## Computed maximum atomic spin moment and maximum atomic orbital moment for point defects in crystals that contain oxygen

Listed here are 16 point defects in crystals that contain oxygen together with their maximum atomic spin moment and maximum atomic orbital moment, which were computed with PBEsol+SOC using VASP 6.6.1. The geometries were taken from an earlier relaxation with HSE06.

| crystal | crystal structure | defect | max. spin moment of an atom (μB) | max. orbital moment of an atom (μB) |
|---|---|---|---|---|
| SnO2 | P4_2/mnm | As-doped, cell of 24 atoms | 0.346 | 0.01 |
| MgO2 | Pa-3 | Bi-doped, cell of 48 atoms | 0.388 | 0.00 |
| Li3NbO4 | I-43m | N-doped, cell of 32 atoms | 0.456 | 0.00 |
| La2MgHfO6 | P2_1/c | 8.33% N | 0.490 | 0.01 |
| LiH3C3N3ClO3 | R3m | S-doped, cell of 56 atoms | 0.502 | 0.00 |
| Li3PO4 | Pmn2_1 | N-doped, cell of 32 atoms | 0.521 | 0.00 |
| LiTaO3 | R3c | 25% Ga | 0.522 | 0.00 |
| Sr3GeO5 | P-43m | Ge vacancy, cell of 35 atoms | 0.533 | 0.00 |
| LaVO4 | P2_1/c | P-doped, cell of 24 atoms | 0.562 | 0.01 |
| MgWO4 | P2/c | 25% Cu | 0.611 | 0.12 |
| SiO2 | P4_12_12 | 25% Nb | 0.632 | 0.00 |
| Al4Bi2O9 | Pbam | Ti-doped, cell of 30 atoms | 0.749 | 0.04 |
| Sr2SnO4 | Cmce | V-doped, cell of 28 atoms | 0.924 | 0.05 |
| TiO2 | P4_2/mnm | Cr-doped, cell of 24 atoms | 1.890 | 0.07 |
| Ta2O5 | Pmmn | 25% Mn | 1.950 | 0.03 |
| ZnAl2O4 | spinel | Co-doped, cell of 28 atoms | 2.522 | 0.17 |

Of all the crystals in the table, Co-doped ZnAl2O4 shows the largest maximum atomic spin moment (2.522 μB) and As-doped SnO2 the smallest (0.346 μB). There is a general tendency for the maximum atomic spin moment to be larger in crystals whose maximum atomic orbital moment is larger. The tendency does not hold for every pair. As-doped SnO2 has the larger maximum atomic orbital moment (0.01 μB against 0.00 μB for N-doped Li3PO4), yet its maximum atomic spin moment of 0.346 μB is smaller than that of N-doped Li3PO4, at 0.521 μB.